Below are 18 crystals that contain strontium. The columns give their minimum direct gaps. These values come from r2SCAN+rVV10 calculations in VASP. All structures had been relaxed with r2SCAN before this step. The mean atomic mass is not a calculated result. It follows from the formula.

<table>
<tr><th>crystal</th><th>minimum direct gap (eV)</th><th>mean atomic mass (u)</th></tr>
<tr><td>SrSn2PbO6 (P-6m2)</td><td>3.09</td><td>63</td></tr>
<tr><td>SrAg2O2 (I4_1/amd)</td><td>1.76</td><td>67</td></tr>
<tr><td>SrHfAl2O6 (P4/mmm)</td><td>3.20</td><td>42</td></tr>
<tr><td>SrHfO3 (Cmcm)</td><td>4.56</td><td>63</td></tr>
<tr><td>Sr4As2O (I4/mmm)</td><td>1.58</td><td>74</td></tr>
<tr><td>SrTi2SnO6 (Fm-3m)</td><td>1.81</td><td>40</td></tr>
<tr><td>Sr2TiSnO6 (Fm-3m)</td><td>3.58</td><td>44</td></tr>
<tr><td>Sr2HfPbO6 (I4/m)</td><td>2.86</td><td>66</td></tr>
<tr><td>SrZrN2 (R-3m)</td><td>1.09</td><td>52</td></tr>
<tr><td>Sr3ZrTi2O9 (P4/mmm)</td><td>2.53</td><td>40</td></tr>
<tr><td>SrTi2PbO6 (P4/mmm)</td><td>2.44</td><td>49</td></tr>
<tr><td>NaSrIn3P4 (P-43m)</td><td>0.61</td><td>64</td></tr>
<tr><td>SrCaHf2O6 (I-42m)</td><td>4.79</td><td>58</td></tr>
<tr><td>SrTiAl2O6 (I-42m)</td><td>1.90</td><td>29</td></tr>
<tr><td>Sr3ZrHf2O9 (P4/mmm)</td><td>4.36</td><td>57</td></tr>
<tr><td>SrCaTi2O6 (Fm-3m)</td><td>2.26</td><td>32</td></tr>
<tr><td>SrZrO3 (cubic perovskite)</td><td>4.19</td><td>45</td></tr>
<tr><td>CsRbSr2Cl6 (Amm2)</td><td>5.90</td><td>61</td></tr>
</table>

Knowing the minimum direct gap does not help to predict the mean atomic mass for these crystals. 5 crystals contain hafnium. Their mean minimum direct gap is 3.95 eV. The mean for the others is 2.52 eV.